In the following table, 11 point defects in crystals that contain silver are compared by their change in volume per atom and distance to the site's neighbours. These values come from calculations with PBEsol in the unnamed plane-wave code.

```json
[
  {"crystal": "Ca2In8Ag", "crystal structure": "P4/mmm", "defect": "Zn-doped, cell of 44 atoms", "change in volume (%)": -0.948, "mean distance to neighbours (Å)": 3.204},
  {"crystal": "NaAg2", "crystal structure": "P6/mmm", "defect": "Cd-doped, cell of 27 atoms", "change in volume (%)": 0.754, "mean distance to neighbours (Å)": 3.018},
  {"crystal": "YMgAg", "crystal structure": "P-62m", "defect": "Ga-doped, cell of 27 atoms", "change in volume (%)": -0.319, "mean distance to neighbours (Å)": 3.000},
  {"crystal": "Ag2Au7", "crystal structure": "P-31m", "defect": "Cd-doped, cell of 27 atoms", "change in volume (%)": 0.480, "mean distance to neighbours (Å)": 2.882},
  {"crystal": "LiAg3", "crystal structure": "P6_3/mmc", "defect": "25% Zn, +3% biaxial strain in the (0001) plane", "change in volume (%)": -0.223, "mean distance to neighbours (Å)": 2.847},
  {"crystal": "CdCuAgSnSe4", "crystal structure": "I-4", "defect": "Cl-doped, cell of 40 atoms", "change in volume (%)": 0.519, "mean distance to neighbours (Å)": 2.685},
  {"crystal": "CoCuAg", "crystal structure": "P3m1", "defect": "25% Mn", "change in volume (%)": 1.565, "mean distance to neighbours (Å)": 2.645},
  {"crystal": "AgAuTe4", "crystal structure": "P2/c", "defect": "Mn-doped, cell of 24 atoms", "change in volume (%)": -5.573, "mean distance to neighbours (Å)": 2.643},
  {"crystal": "ZnAg2SiTe4", "crystal structure": "I-4", "defect": "Sb-doped, cell of 40 atoms", "change in volume (%)": -0.226, "mean distance to neighbours (Å)": 2.616},
  {"crystal": "Ag2O3", "crystal structure": "Fdd2", "defect": "8.33% In", "change in volume (%)": 0.558, "mean distance to neighbours (Å)": 2.151},
  {"crystal": "GaAgBrN", "crystal structure": "R3m", "defect": "Si-doped, cell of 28 atoms", "change in volume (%)": -0.433, "mean distance to neighbours (Å)": 1.784}
]
```

For this set of crystals, the change in volume per atom does not follow the distance to the site's neighbours in any obvious way. With 2.685 Å and 2.643 Å, Cl-doped CdCuAgSnSe4 and Mn-doped AgAuTe4 are very close in distance to the site's neighbours. Their change in volume per atom, however, is 0.519 % for Cl-doped CdCuAgSnSe4 and -5.573 % for Mn-doped AgAuTe4. Of the crystals in the table, Zn-doped Ca2In8Ag has the largest distance to the site's neighbours, at 3.204 Å, and Si-doped GaAgBrN has the smallest distance to the site's neighbours, at 1.784 Å.